Calculated mean nearest-neighbour distance and density for crystals that contain sulfur

The numbers in this table are calculated, not measured: mean nearest-neighbour distance and density for 16 crystals that contain sulfur, from rev-vdW-DF2 runs in VASP. Mean atomic mass comes straight from the formula, not from the calculations.

```
crystal        structure  mean nearest-neighbour distance (Å)  density (g/cm³)  mean atomic mass (u)
CaGeCS              Pmm2                                2.196            3.294                 39.19
NbVWS8                Cm                                2.203            3.263                 53.11
As2S3               Pnma                                2.329            3.813                 49.20
CrCoS2Br2         P2_1/m                                2.338            4.463                 55.81
RhSBr               Pmmn                                2.407            5.432                 71.62
PtSeS               P3m1                                2.463            8.823                102.04
TiMoSe2S2          P-6m2                                2.488            5.167                 60.98
WSnSe2S2            P2/m                                2.509            6.455                 87.44
ZrPtSe3S              Pm                                2.524            6.911                 92.55
TaPtTe2S2           P2/m                                2.554            8.324                115.89
ZrHfS4             P-3m1                                2.554            4.966                 66.33
Ge4SeS3              R3m                                2.557            4.522                 58.21
Mg2In2Te2S3        P-3m1                                2.582            4.423                 69.96
Ge4Te4SeS3          P3m1                                2.668            5.586                 81.34
Hf4Te4SeS3          P3m1                                2.677            7.264                116.63
Ge2Sn6Te2Se5S         Pm                                2.731            5.843                 96.23
```

Of all crystals in the table, PtSeS has the highest density (8.823 g/cm³) and NbVWS8 the lowest density (3.263 g/cm³). Roughly speaking, mean atomic mass follows density: a higher density mostly goes with a higher mean atomic mass. PtSeS and Hf4Te4SeS3 don't fit this. The density of PtSeS is higher (8.823 g/cm³ vs. 7.264 g/cm³), but its mean atomic mass of 102.04 u is lower than the 116.63 u of Hf4Te4SeS3. Hf4Te4SeS3 ends up less dense than PtSeS even with heavier atoms. This is down to volume per atom, which is 26.66 Å³ for Hf4Te4SeS3 and 19.21 Å³ for PtSeS. The 3 crystals that contain platinum have a mean density of 8.019 g/cm³. For the others the mean is 4.961 g/cm³.